The formation energy and maximum atomic spin moment of crystals of space group C2/m that contain oxygen

In the table below are the formation energy and maximum atomic spin moment of 9 crystals of space group C2/m that contain oxygen. These values were not taken from elsewhere but calculated by us with PBEsol in VASP 6.6.1. We list the mean atomic mass only for reference, since it follows from the chemical formula and not from the calculations.

```json
[
  {"crystal": "Mg2CuHg3O6", "mean atomic mass (u)": 67, "formation energy (eV/atom)": -1.1738, "max. spin moment of an atom (μB)": 0.6},
  {"crystal": "Sr4CoSbO8", "mean atomic mass (u)": 47, "formation energy (eV/atom)": -2.3283, "max. spin moment of an atom (μB)": 0.7},
  {"crystal": "CdNi3O4", "mean atomic mass (u)": 44, "formation energy (eV/atom)": -0.6743, "max. spin moment of an atom (μB)": 1.4},
  {"crystal": "Na2Cu2WO6", "mean atomic mass (u)": 41, "formation energy (eV/atom)": -1.4942, "max. spin moment of an atom (μB)": 0.5},
  {"crystal": "FeNiO2", "mean atomic mass (u)": 37, "formation energy (eV/atom)": -0.7869, "max. spin moment of an atom (μB)": 3.3},
  {"crystal": "TiNb2VO8", "mean atomic mass (u)": 34, "formation energy (eV/atom)": -2.7553, "max. spin moment of an atom (μB)": 1.6},
  {"crystal": "V2NiO6", "mean atomic mass (u)": 29, "formation energy (eV/atom)": -2.0122, "max. spin moment of an atom (μB)": 1.4},
  {"crystal": "NaCrO2", "mean atomic mass (u)": 27, "formation energy (eV/atom)": -1.9626, "max. spin moment of an atom (μB)": 2.7},
  {"crystal": "LiCrO2", "mean atomic mass (u)": 23, "formation energy (eV/atom)": -2.1417, "max. spin moment of an atom (μB)": 2.6}
]
```

Among these crystals, FeNiO2 has the largest maximum atomic spin moment, at 3.3 μB, while Na2Cu2WO6 has the smallest, at 0.5 μB. Looking across the table, the mean atomic mass and the maximum atomic spin moment mostly move in opposite directions, so that a higher mean atomic mass usually comes with a smaller maximum atomic spin moment. The comparison between Sr4CoSbO8 and Na2Cu2WO6 runs the other way. Although the mean atomic mass of Sr4CoSbO8 is higher, at 47 u against 41 u, its maximum atomic spin moment is larger, at 0.7 μB against 0.5 μB.